**Bulk modulus and elastic constant C13 of crystals of three elements**

For 10 crystals of three elements, the bulk modulus and elastic constant C13 were calculated with PET-MAD-S 1.6 using UPET 0.3.1, and the results are collected in the table below. Note the mean atomic mass column: it comes straight from the formula rather than from the calculations.

| crystal | structure | mean atomic mass (u) | bulk modulus (GPa) | C13 (GPa) |
|---|---|---|---|---|
| YB2C2 | P4/mbm | 26.9 | 178 | 71.99 |
| MgHgS2 | P4/mmm | 72.3 | 75 | 53.08 |
| Ba3PdO4 | I4/mmm | 72.8 | 89 | 28.23 |
| TaNbC2 | P321 | 74.5 | 266 | 131.31 |
| GeSn2C | P-4m2 | 80.5 | 80 | 61.38 |
| Cd4PbS5 | I4/mmm | 81.7 | 70 | 47.09 |
| BaLiSb | P-6m2 | 88.7 | 30 | 10.75 |
| RbAsTe2 | P4/mbm | 103.9 | 17 | 7.67 |
| Zn6Bi3As | R-3m | 109.4 | 49 | 41.95 |
| Cd6Te5Se | P-3m1 | 116.0 | 51 | 35.81 |

On the whole, the elastic constant C13 is higher where the bulk modulus is higher. The trend does not hold everywhere. Compare Ba3PdO4 and Cd4PbS5, with a bulk modulus of 89 GPa and 70 GPa respectively. Although Ba3PdO4 has the higher bulk modulus, its elastic constant C13 of 28.23 GPa is lower than the 47.09 GPa found for Cd4PbS5. The 3 crystals that contain carbon have a mean elastic constant C13 of 88.23 GPa, compared with 32.08 GPa for the others.